Below are the ionisation energy, electron affinity and minimum direct gap of 11 films that contain gallium. These were computed, not measured. We used WC as run in GPAW. A prior relaxation with PBEsol supplied the crystal structures.

```
crystal          crystal structure                    film  ionisation energy (eV)  electron affinity (eV)  minimum direct gap (eV)
GaCl2(001)                    Pnna                   9.5 Å                   6.762                     3.0                     3.82
GaPO4(100)                     I-4                   9.9 Å                   8.519                     5.2                     3.31
GaAlN2(11-20)                  R3m                   9.4 Å                   5.760                     3.6                     2.22
AlGaO3(11-20)                  R3c                   4.9 Å                   6.862                     4.8                     2.07
Al2GaP3(010)                  Imm2                  11.6 Å                   5.562                     4.4                     1.69
GaInSb2(11-20)                P3m1                   4.5 Å                   4.933                     3.6                     1.32
AlGaPN(010)                     Cm                   7.0 Å                   4.882                     3.9                     1.00
Ga2InP3(010)                  Imm2                   5.9 Å                   5.361                     5.2                     0.82
Ga2HgSe2(010)                    –  9 Å, Se at the surface                   4.979                     4.2                     0.81
AlGaInP3(11-20)               P3m1                   5.9 Å                   5.440                     4.9                     0.62
Ga3InSbAs3(010)                 Cm                   6.3 Å                   4.933                     4.8                     0.47
```

The minimum direct gap was largest for GaCl2(001) (3.82 eV) and smallest for Ga3InSbAs3(010) (0.47 eV). We saw a tendency in the table. Where the minimum direct gap was larger, the ionisation energy was mostly higher too. Compare GaInSb2(11-20) with AlGaInP3(11-20). The minimum direct gap of GaInSb2(11-20) was 1.32 eV, that of AlGaInP3(11-20) was 0.62 eV. The ionisation energy came to 4.933 eV and 5.440 eV. So the ionisation energy of GaInSb2(11-20) was lower, against the tendency.